Formation energy, volume per atom and density for a set of crystals that contain selenium

The formation energy, volume per atom and density shown below were computed for 9 crystals that contain selenium using MACE-MPA-0 in MACE. The mean atomic mass simply reflects the formula of each crystal and is not a calculated result.

```
crystal               mean atomic mass (u)  formation energy (eV/atom)  volume per atom (Å³)  density (g/cm³)
Ba4Ge2Te3Se4S (Pm)                     102                     -1.2798                34.433            4.910
NaLiTiCu2Se4 (P-42m)                    58                     -0.8766                24.323            3.950
TiTaSe4 (Cmmm)                          91                     -0.8035                23.742            6.349
NaLiTa2Se6 (R3)                         87                     -0.7077                24.028            5.982
Cd2SeS (C2/m)                           84                     -0.4973                22.292            6.255
CdSnSe2 (R-3m)                          97                     -0.4649                25.784            6.264
In2Ag2TeSe3 (C2)                       101                     -0.4072                30.567            5.500
Ge5Te2Se3 (R-3m)                        86                     -0.1659                24.298            5.845
Cr2TeSe (P-6m2)                         78                     -0.1498                21.348            6.039
```

A larger volume per atom generally goes along with a higher mean atomic mass in this set. Not every pair follows this pattern. Although NaLiTiCu2Se4 has a larger volume per atom than TiTaSe4, 24.323 Å³ versus 23.742 Å³, its mean atomic mass of 58 u is lower than that of TiTaSe4, which is 91 u. The 4 crystals that contain tellurium have a mean volume per atom of 27.662 Å³, compared with 24.034 Å³ for the rest.